### Sheets that contain sulfur and their mean nearest-neighbour distance and electron affinity

I calculated the mean nearest-neighbour distance and electron affinity of 14 sheets that contain sulfur with PBE+D3(BJ), running Quantum ESPRESSO, and set out the values in the table below.

| crystal | form | mean nearest-neighbour distance (Å) | electron affinity (eV) |
|---|---|---|---|
| GeSnS4 | single layer | 2.46 | 5.5 |
| GeSn3S8 | 2 layers | 2.51 | 5.4 |
| SnSeS | 3 layers | 2.64 | 5.3 |
| Bi2S3 | turned 180°, S over S | 2.78 | 5.3 |
| SnS2 | parallel, S over a deeper S | 2.58 | 5.3 |
| Bi2Se2S | parallel, Se over Bi | 2.87 | 5.0 |
| HgSbSeS2 | single layer | 2.42 | 4.8 |
| InS | turned 180°, S over S | 2.53 | 4.7 |
| In4Se3S | 2 layers | 2.61 | 4.6 |
| CaBiS2F | 2 layers | 2.51 | 4.4 |
| InSb2S4Cl | 2 layers | 2.55 | 4.3 |
| BiSbTe2S | single layer | 2.96 | 4.3 |
| GeS2 | single layer | 2.25 | 4.2 |
| Al2SeS | 2 layers | 2.38 | 4.1 |

I have looked for a pattern linking mean nearest-neighbour distance and electron affinity in these data and found none that is clear.